**A table of sheets that contain selenium with their band gap, energy above the bulk, ionisation energy and layer spacing**

The table lists 9 sheets that contain selenium with their band gap, energy above the bulk, ionisation energy and layer spacing. All values were calculated with PBE+D3(BJ) in CP2K.

```
crystal          form  band gap (eV)  energy above the bulk (J/m²)  ionisation energy (eV)  layer spacing (Å)
GaSe         3 layers          1.285                         0.320                    5.30             8.0708
Ga2SeS       2 layers          1.724                         0.330                    5.64             7.6675
Sn3Se2S4     2 layers          0.878                         0.365                    6.21             5.8137
GeSn2Se6     2 layers          0.242                         0.396                    5.78             5.8805
SnSe2        4 layers          0.455                         0.397                    5.82             5.9517
BiSbTe2Se    3 layers          0.337                         0.439                    4.91             9.9222
BiSb3Te2Se4  2 layers          0.493                         0.449                    5.25             9.6126
Sb2Se3       3 layers          0.182                         0.451                    5.28             9.3568
Sb2TeSe2     2 layers          0.381                         0.512                    5.40             9.4746
```

Here layer spacing and ionisation energy mostly move in opposite directions. A larger layer spacing usually comes with a lower ionisation energy. SnSe2 is an exception. Its layer spacing is larger than that of GeSn2Se6 (5.9517 Å against 5.8805 Å). Yet its ionisation energy is higher: 5.82 eV against 5.78 eV. Of all the crystals here, Sn3Se2S4 has the highest ionisation energy: 6.21 eV. At the other end sits BiSbTe2Se, with 4.91 eV. Take the averages. The 3 crystals that contain tin come to 5.94 eV in ionisation energy, and the rest to 5.30 eV.